The following values of gap between filled and empty levels and change in volume per atom were computed for 10 point defects in crystals that contain oxygen. All calculations were performed with PBEsol in the unnamed code.

| crystal | crystal structure | defect | gap between filled and empty levels (eV) | change in volume (%) |
|---|---|---|---|---|
| La2Zn2SbAsO2 | P4mm | 6.25% Ga | 0.00 | 0.3 |
| Ba2LaTaO6 | R-3 | F-doped, cell of 30 atoms | 0.00 | 0.8 |
| K2TaNbO6 | Pm | Hf-doped, cell of 40 atoms | 0.00 | 1.2 |
| Ta2O5 | C2/c | Cu-doped, cell of 42 atoms | 0.04 | -1.6 |
| BaSnO3 | cubic perovskite | 16.7% S | 0.62 | 12.4 |
| HfO2 | P4_2/nmc | Bi-doped, cell of 48 atoms | 0.10 | 1.6 |
| BaTiO3 | R3m | 25% Si | 2.84 | 3.0 |
| Li2NbBiO6 | R-3 | 25% Sn | 0.00 | -0.6 |
| LiNbO3 | R3c | K-doped, cell of 40 atoms | 3.15 | 4.9 |
| TaInO4 | P2/c | 6.25% H | 0.00 | 0.8 |

The change in volume per atom and the gap between filled and empty levels are seen to rise together in most cases, so that crystals with a larger change in volume per atom tend to show a larger gap between filled and empty levels. If F-doped Ba2LaTaO6 is compared with Cu-doped Ta2O5, the tendency is seen to be reversed. The change in volume per atom of F-doped Ba2LaTaO6 (0.8 %) is larger than that of Cu-doped Ta2O5 (-1.6 %), whereas its gap between filled and empty levels (0.00 eV) is smaller than that of Cu-doped Ta2O5 (0.04 eV). If the crystals that contain tantalum are taken separately, 4 in number, their mean gap between filled and empty levels is found to be 0.01 eV, compared with 1.12 eV for the remainder.